# Density and volume per atom of crystals that contain arsenic

This table covers density and volume per atom for 8 crystals that contain arsenic. The numbers come from calculations. They were run in VASP 6.6.1 with PBEsol+D4. The mean atomic mass comes straight from the chemical formula. It is not part of the calculations.

| crystal | structure | density (g/cm³) | mean atomic mass (u) | volume per atom (Å³) |
|---|---|---|---|---|
| BAs | P4/mmm | 5.7 | 42.87 | 12.39 |
| BAs | zinc blende | 5.3 | 42.87 | 13.39 |
| GaAs | wurtzite | 5.4 | 72.32 | 22.17 |
| As2Se | I4_1/amd | 6.2 | 76.27 | 20.52 |
| NbAs | I4_1md | 8.2 | 83.91 | 16.94 |
| InAs | zinc blende | 5.7 | 94.87 | 27.72 |
| InAs | rock salt | 7.1 | 94.87 | 22.13 |
| In3As | Cu3Au type | 7.4 | 104.85 | 23.47 |

Among these crystals, InAs (zinc blende) has the largest volume per atom. BAs (P4/mmm) has the smallest one. There is a trend here. Where the mean atomic mass is higher, the volume per atom is mostly larger as well. An exception is NbAs compared with GaAs. Its mean atomic mass is higher: 83.91 u versus 72.32 u. Its volume per atom is smaller: 16.94 Å³ versus 22.17 Å³. 3 of the crystals contain indium. Their mean volume per atom is 24.44 Å³. For the others it is 17.08 Å³.